## Crystals of two elements and their volume per atom and density

Here we have 9 crystals of two elements, and for each of them the volume per atom and density as calculated with r2SCAN. The calculations were run in VASP 6.6.1.

| crystal | volume per atom (Å³) | density (g/cm³) |
|---|---|---|
| Cs3As (P6_3/mmc) | 47.14 | 4.17 |
| NaSb2 (C2/m) | 33.31 | 4.43 |
| Th3Y (Cu3Au type) | 32.40 | 10.06 |
| AlSb (P4_2/mnm) | 31.08 | 3.97 |
| AlSb (NiAs type) | 23.40 | 5.28 |
| TiAs (P6_3/mmc) | 17.30 | 5.89 |
| Nb5Si3 (P6_3/mcm) | 16.19 | 7.03 |
| Ti2Mo3 (C2/m) | 15.86 | 8.03 |
| PaN (NiAs type) | 15.32 | 13.28 |

The highest density in the table belongs to PaN, at 13.28 g/cm³, and the lowest to AlSb (P4_2/mnm), at 3.97 g/cm³. If we compare the volume per atom with the density, the one generally rises as the other falls, though not in every case.

The tendency does not always hold. For Th3Y the volume per atom is 32.40 Å³, for TiAs it is 17.30 Å³. The density of Th3Y is 10.06 g/cm³, which is higher than the 5.89 g/cm³ of TiAs. Density is the mean atomic mass divided by the volume per atom. With the mass in u and the volume in Å³, multiplying by 1.6605 gives the density in g/cm³.